A table of crystals of three elements with their mean nearest-neighbour distance and density

The table lists 13 crystals of three elements with their mean nearest-neighbour distance and density, calculated with PET-OMat-S in UPET. Unlike the other columns, the mean atomic mass comes directly from the formula, not from the calculations.

```
crystal   structure  mean atomic mass (u)  mean nearest-neighbour distance (Å)  density (g/cm³)
Ni2AuIr        Pmmm                126.64                                2.576           15.533
Zr2GaBi        Amm2                115.29                                2.799            8.539
HgSnSe2        R-3m                119.31                                2.961            7.610
AuSn8Sb        C222                126.84                                2.965            7.460
ScTaO4        P-4m2                 48.32                                2.023            7.415
NaAuTe     P6_3/mmc                115.85                                2.972            6.895
Al3InNi4      Im-3m                 53.82                                2.564            6.885
CeFeSi       P4/nmm                 74.68                                2.527            6.860
YGa2N3         C2/c                 45.06                                2.108            6.413
Ba2SnO4      I4/mmm                 65.34                                2.262            6.340
SiGe2Pb          P1                 95.14                                2.513            5.825
GaIn2As3         Cc                 87.35                                2.557            5.260
SiP2C        Pmn2_1                 25.51                                1.905            2.797
```

The mean nearest-neighbour distance ranges from 1.905 Å for SiP2C to 2.972 Å for NaAuTe. Comparing any two crystals, the one with the larger mean nearest-neighbour distance usually has the higher mean atomic mass too. The tendency does not hold for Al3InNi4 and SiGe2Pb. Although Al3InNi4 has the larger mean nearest-neighbour distance, 2.564 Å compared with 2.513 Å, its mean atomic mass of 53.82 u is lower than the 95.14 u of SiGe2Pb.